The values of surface energy, mean nearest-neighbour distance, electron affinity and band gap below were calculated, not measured. They cover 13 films that contain gallium and were obtained with r2SCAN+rVV10 in the unnamed code.

```
crystal           crystal structure    film  surface energy (J/m²)  mean nearest-neighbour distance (Å)  electron affinity (eV)  band gap (eV)
GaInAs2(11-20)                 P3m1  10.4 Å                   0.61                                2.498                    3.98            1.3
Al3GaP2N2(11-20)               P3m1   7.0 Å                   0.70                                2.014                    3.74            1.8
SrAlGaSe4(101)               P4/nbm   7.2 Å                   0.74                                2.434                    3.50            2.4
AlGaIn3P5(010)                   Cm   4.0 Å                   0.75                                2.355                    3.59            2.2
GaAg2BS4(100)                   I-4   8.2 Å                   0.82                                2.094                    3.99            2.0
GaP(110)                zinc blende   3.9 Å                   0.83                                2.277                    3.70            2.1
Ga3As2P(100)                  I-4m2   6.0 Å                   0.95                                2.390                    4.87            0.5
Al4GaP5(100)                   Imm2   7.8 Å                   1.13                                2.328                    4.23            1.7
AlGa3PN3(010)                    Cm   5.0 Å                   1.35                                1.924                    3.86            1.7
InGaZnO4(11-20)                 R3m   6.7 Å                   1.40                                1.929                    4.44            2.1
TaGaO4(010)                    P2/c  11.2 Å                   1.69                                1.893                    4.19            3.7
Na2GaCoO4(010)                 C2/m   7.3 Å                   1.94                                1.986                    3.19            0.6
Y2ScGaN4(11-20)                 R3m   4.9 Å                   2.61                                2.100                    2.79            0.6
```

For the electron affinity, Y2ScGaN4(11-20) marks the low end of the table and Ga3As2P(100) the high end. In these data, the mean nearest-neighbour distance does not follow the electron affinity in any clear way.